# Work function and density of states near the Fermi level of films with (11-20) faces

SIESTA 5.4.2 was used with WC to calculate work function and density of states near the Fermi level. The calculations cover 8 films with (11-20) faces. The table below gives the results. Structure relaxation was done in a separate step with r2SCAN.

```
crystal         crystal structure   film  work function (eV)  DOS within 0.2 eV of the Fermi level (states/eV per atom)
Lu(11-20)                     hcp  6.9 Å               2.374                                                       1.74
TiSe(11-20)             NiAs type  6.7 Å               3.990                                                       0.75
AlCu(11-20)                  R-3m  4.1 Å               4.331                                                       0.61
TaNbC2(11-20)                R-3m  4.7 Å               3.938                                                       0.57
TiMoC2(11-20)                R-3m  9.1 Å               3.926                                                       0.43
Al3NiPt(11-20)               P3m1  8.2 Å               4.590                                                       0.34
CuAg(11-20)                  R-3m  9.6 Å               4.109                                                       0.29
Ca2N(11-20)                  R-3m  3.6 Å               0.784                                                       0.27
```

No clear tendency links the density of states near the Fermi level to the work function in these data. Of all crystals in the table, Al3NiPt(11-20) has the largest work function, with 4.590 eV. Ca2N(11-20) has the smallest, with 0.784 eV.